Data set on point defects in crystals that contain indium, with defect formation energy and density of states near the Fermi level

Listed are 6 point defects in crystals that contain indium with their defect formation energy and density of states near the Fermi level, as calculated in VASP with PBEsol.

| crystal | crystal structure | defect | defect formation energy (eV) | DOS within 0.4 eV of the Fermi level (states/eV per atom) |
|---|---|---|---|---|
| InP | rock salt | In-on-P antisite, cell of 32 atoms | 0.22 | 0.383 |
| Ga2InAu2 | P6_3/mmc | In vacancy, cell of 29 atoms | 1.73 | 0.380 |
| LiInO | P4/mmm | In interstitial, cell of 25 atoms | 0.04 | 0.149 |
| Ga2InSbP2 | P3m1 | Sb vacancy, cell of 23 atoms | 0.27 | 0.226 |
| AlIn2SbP2 | P-3m1 | Al vacancy, cell of 23 atoms | 2.15 | 0.406 |
| In5Sn | R32 | Sn-on-In antisite (next to 10 In and 2 Sn), +2% biaxial strain in the (0001) plane, cell of 24 atoms | 0.00 | 0.476 |

In density of states near the Fermi level, the table spanned 0.149 states/eV per atom (the In interstitial in LiInO) to 0.476 states/eV per atom (the Sn-on-In antisite in In5Sn). Across these crystals, the density of states near the Fermi level showed no clear dependence on the defect formation energy.